# The lattice parameters a of crystals of space group Pm-3n

For 8 crystals of space group Pm-3n I calculated the lattice parameters a with r2SCAN-L, using VASP 6.6.1, and the following table sets out the results. Unlike the other values, the mean atomic mass follows from the chemical formula and not from the calculations.

\begin{tabular}{lrr}
\hline
crystal & mean atomic mass (u) & a (Å) \\
\hline
Cr3Si & 46.02 & 4.48 \\
Cr3Rh & 64.72 & 4.60 \\
Ta3Rh & 161.44 & 5.16 \\
Ta & 180.95 & 5.30 \\
Ti3Ir & 83.96 & 5.01 \\
Nb3Sn & 99.36 & 5.31 \\
V & 50.94 & 4.77 \\
Mo3Sn & 101.64 & 5.11 \\
\hline
\end{tabular}

Where the mean atomic mass is higher, the lattice parameter a is mostly larger as well. Compare Ta3Rh and Nb3Sn. The mean atomic mass is 161.44 u for Ta3Rh and 99.36 u for Nb3Sn, the lattice parameter a 5.16 Å and 5.31 Å. Here the crystal with the higher mean atomic mass has the smaller lattice parameter a, contrary to the trend. The lattice parameter a ranges from 4.48 Å for Cr3Si up to 5.31 Å for Nb3Sn.